This table gives volume per atom, density and formation energy for 8 crystals of space group Pmma, all values calculated with PBEsol in the unnamed code.

```
crystal   volume per atom (Å³)  density (g/cm³)  formation energy (eV/atom)
ThErAu2                 24.395            13.50                      -0.758
LaHfNO2                 13.904             8.68                      -2.769
ThLaZn4                 20.934             8.36                      -0.290
NbPdSi2                 14.720             7.21                      -0.516
LuYAl2O6                 9.992             6.88                      -3.366
LaZrNO2                 14.163             6.48                      -2.705
LaTiNO2                 12.057             6.41                      -2.774
WTeO6                   13.598             6.22                      -1.457
```

A higher density tends to go with a larger volume per atom. Although the density of LaHfNO2 is higher than that of NbPdSi2 (8.68 g/cm³ against 7.21 g/cm³), its volume per atom is smaller (13.904 Å³ against 14.720 Å³). A crystal's density follows from two quantities, the mean atomic mass and the volume per atom. Dividing the first, in u, by the second, in Å³, and multiplying by 1.6605 gives the density in g/cm³. ThErAu2 has the highest density in the table, at 13.50 g/cm³, and WTeO6 the lowest, at 6.22 g/cm³. The density increases steadily down the group: LaTiNO2 6.41 g/cm³, LaZrNO2 6.48 g/cm³, LaHfNO2 8.68 g/cm³. Averaged over the 5 crystals that contain oxygen, the density is 6.93 g/cm³, compared with 9.69 g/cm³ for the rest.